Elemental crystals, with calculated basal-plane Drude plasma energy and product of resistivity and mean free path

Listed below are 6 elemental crystals with their basal-plane Drude plasma energy and product of resistivity and mean free path, as calculated with LDA in SIESTA 5.4.2. The crystal structures had been relaxed beforehand with PBEsol.

| crystal | basal-plane Drude plasma energy (eV) | resistivity × mean free path (×10⁻¹⁶ Ω m²) |
|---|---|---|
| Na | 6.2 | 13.914 |
| Zr | 4.0 | 12.368 |
| Li | 6.4 | 9.671 |
| Zn | 7.7 | 9.355 |
| Os | 8.2 | 5.439 |
| Ru | 8.6 | 4.552 |

The basal-plane Drude plasma energy ranged from 4.0 eV for Zr to 8.6 eV for Ru. A higher basal-plane Drude plasma energy mostly went together with a smaller product of resistivity and mean free path. An exception was Na: its basal-plane Drude plasma energy of 6.2 eV was higher than the 4.0 eV of Zr, yet its product of resistivity and mean free path, 13.914 ×10⁻¹⁶ Ω m², was larger than that of Zr, 12.368 ×10⁻¹⁶ Ω m².